Comparing crystals of two elements by elastic constant C13 and bulk modulus

Below you will find 17 crystals of two elements. Their elastic constant C13 and bulk modulus were calculated with PBEsol, and VASP 6.6.1 was the program used.

```json
[
  {"crystal": "Nb3W5", "structure": "R32", "C13 (GPa)": 230, "bulk modulus (GPa)": 263},
  {"crystal": "BeH2", "structure": "rutile", "C13 (GPa)": 40, "bulk modulus (GPa)": 86},
  {"crystal": "SiSn", "structure": "P6_3mc", "C13 (GPa)": 28, "bulk modulus (GPa)": 62},
  {"crystal": "SiSn", "structure": "wurtzite", "C13 (GPa)": 26, "bulk modulus (GPa)": 62},
  {"crystal": "InAu2", "structure": "I4/mcm", "C13 (GPa)": 80, "bulk modulus (GPa)": 106},
  {"crystal": "In2O3", "structure": "R-3c", "C13 (GPa)": 114, "bulk modulus (GPa)": 166},
  {"crystal": "SO3", "structure": "R-3c", "C13 (GPa)": 91, "bulk modulus (GPa)": 184},
  {"crystal": "AlRh", "structure": "CsCl type", "C13 (GPa)": 133, "bulk modulus (GPa)": 213},
  {"crystal": "GaAs", "structure": "wurtzite", "C13 (GPa)": 29, "bulk modulus (GPa)": 70},
  {"crystal": "CO2", "structure": "P4_32_12", "C13 (GPa)": 62, "bulk modulus (GPa)": 132},
  {"crystal": "Hg2Pb", "structure": "P6/mmm", "C13 (GPa)": 47, "bulk modulus (GPa)": 53},
  {"crystal": "CdTe", "structure": "NiAs type", "C13 (GPa)": 44, "bulk modulus (GPa)": 56},
  {"crystal": "Ni3Ge2", "structure": "P-6m2", "C13 (GPa)": 96, "bulk modulus (GPa)": 180},
  {"crystal": "AgAu", "structure": "P4/mmm", "C13 (GPa)": 131, "bulk modulus (GPa)": 147},
  {"crystal": "CO2", "structure": "P4_12_12", "C13 (GPa)": 62, "bulk modulus (GPa)": 132},
  {"crystal": "Al2Mo", "structure": "P6/mmm", "C13 (GPa)": 77, "bulk modulus (GPa)": 162},
  {"crystal": "MoO3", "structure": "P4/nmm", "C13 (GPa)": 64, "bulk modulus (GPa)": 121}
]
```

Looking down the column, Nb3W5 has the highest bulk modulus in the table (263 GPa), while Hg2Pb has the lowest (53 GPa). Next, compare elastic constant C13 and bulk modulus. In this table, a higher elastic constant C13 usually goes along with a higher bulk modulus.

Not every pair follows it. Compare Hg2Pb and GaAs: the elastic constant C13 of Hg2Pb is 47 GPa, that of GaAs is 29 GPa, but for the bulk modulus we find 53 GPa for Hg2Pb and 70 GPa for GaAs, so the bulk modulus of Hg2Pb is lower. Likewise, comparing AgAu and SO3 shows that the tendency does not always hold. The elastic constant C13 is higher for AgAu (131 GPa) than for SO3 (91 GPa), but the bulk modulus is lower for AgAu (147 GPa) than for SO3 (184 GPa).